### Table: volume per atom, elastic constant C12 and elastic constant C13 for crystals of two elements

We ran CHGNet 0.3.0 calculations in the chgnet package on 14 crystals of two elements and collected their volume per atom, elastic constant C12 and elastic constant C13 in the table below.

\begin{tabular}{lrrrr}
\hline
crystal & structure & volume per atom (Å³) & C12 (GPa) & C13 (GPa) \\
\hline
InP & wurtzite & 26.413 & 35.8 & 30.34 \\
Lu2C & R-3m & 21.179 & 39.6 & 15.92 \\
Y2C & R-3m & 23.709 & 45.6 & 22.30 \\
NiSn & CsCl type & 16.443 & 74.2 & 75.96 \\
Si2C & P3m1 & 12.626 & 108.7 & 100.88 \\
Lu2O3 & R-3 & 14.445 & 108.8 & 60.25 \\
Gd2O3 & R-3c & 15.587 & 115.5 & 89.53 \\
WSi2 & P6\_222 & 13.608 & 116.5 & 98.71 \\
TaSi2 & P6\_222 & 14.665 & 119.3 & 114.20 \\
WC & WC type & 10.615 & 153.0 & 159.28 \\
NbSi2 & P6\_222 & 14.758 & 171.2 & 139.08 \\
Lu2O3 & P-3m1 & 12.706 & 173.6 & 140.29 \\
RhRu2 & CdI2 type & 14.092 & 238.3 & 219.07 \\
W3Mo & P4/mmm & 16.132 & 262.8 & 277.15 \\
\hline
\end{tabular}

No crystal in the table has an elastic constant C13 above that of W3Mo (277.15 GPa) or below that of Lu2C (15.92 GPa). Where the elastic constant C12 is higher, the elastic constant C13 is usually higher too.

Take Gd2O3 (elastic constant C12 115.5 GPa, elastic constant C13 89.53 GPa) and Si2C (elastic constant C12 108.7 GPa, elastic constant C13 100.88 GPa). The first has the higher elastic constant C12, but its elastic constant C13 is lower, which goes against the trend. Averaged over the 3 crystals that contain tungsten, the elastic constant C13 is 178.38 GPa, compared with 91.62 GPa for the remaining ones.